Using the chgnet package with CHGNet 0.3.0, the density and volume per atom were computed for 13 crystals that contain cobalt. The table below summarises the results.

| crystal | structure | density (g/cm³) | volume per atom (Å³) |
|---|---|---|---|
| Y2Al8Co | P4/mmm | 3.771 | 18.12 |
| PrCo2Si2 | I4/mmm | 6.646 | 15.74 |
| YCo2 | cubic Laves | 7.481 | 15.30 |
| Zr2CoNiSi4 | Pm | 5.729 | 14.94 |
| CoAg | WC type | 9.330 | 14.84 |
| Al2CoPt | P3m1 | 8.932 | 14.31 |
| MnCoS2 | R-3m | 5.237 | 14.11 |
| CoNiGe2 | Pmn2_1 | 8.118 | 13.44 |
| CoNi3Si8 | C2/m | 4.856 | 13.10 |
| Al3CoCuRu | Amm2 | 6.581 | 12.81 |
| TaCo2 | cubic Laves | 13.004 | 12.72 |
| ZrTiCoNiO6 | R3 | 5.256 | 11.14 |
| FeCo3 | R-3m | 8.904 | 10.85 |

Of the crystals in the table, TaCo2 had the highest density, at 13.004 g/cm³, and Y2Al8Co the lowest, at 3.771 g/cm³. No clear relation between the volume per atom and the density was apparent in this table. I used the relation that density equals the mean atomic mass over the volume per atom. In units of u and Å³ this ratio was converted to g/cm³ with a factor of 1.6605.